Results: electron affinity, minimum direct gap, mean nearest-neighbour distance and surface energy of films that contain zinc

For 9 films that contain zinc, the electron affinity, minimum direct gap, mean nearest-neighbour distance and surface energy were computed with PBE using Quantum ESPRESSO 7.5, and the results are collected in the following table.

```
crystal,crystal structure,film,electron affinity (eV),minimum direct gap (eV),mean nearest-neighbour distance (Å),surface energy (J/m²)
MgZnO2(11-20),R-3m,9.1 Å,3.767,1.12,2.05,1.7
ZnGeN2(11-20),R3m,8.1 Å,5.068,0.43,1.86,1.1
MgZn4CdO6(010),Cm,5.0 Å,4.557,1.83,1.93,0.9
Ca2Zn2SeS3(11-20),P3m1,10.4 Å,2.781,2.26,2.47,0.3
CdZnS2(10-10),P6_3mc,3.5 Å,3.794,2.00,2.32,0.2
Zn2SeS(11-20),P3m1,3.9 Å,3.258,2.90,2.30,0.2
MgZnCdTe3(11-20),P3m1,4.5 Å,3.257,2.32,2.68,0.2
ZnHg4Se5(11-20),R3m,6.5 Å,4.612,0.81,2.59,0.2
ZnHgSe2(11-20),P3m1,8.5 Å,4.479,1.17,2.49,0.1
```

In general, the minimum direct gap is smaller where the electron affinity is larger. Compare MgZn4CdO6(010) and MgZnO2(11-20): the electron affinity is larger for MgZn4CdO6(010) (4.557 eV against 3.767 eV), whereas the minimum direct gap of MgZn4CdO6(010) is larger (1.83 eV against 1.12 eV). This does not follow the tendency. Of the crystals listed, Zn2SeS(11-20) has the largest minimum direct gap, 2.90 eV, and ZnGeN2(11-20) has the smallest minimum direct gap, 0.43 eV.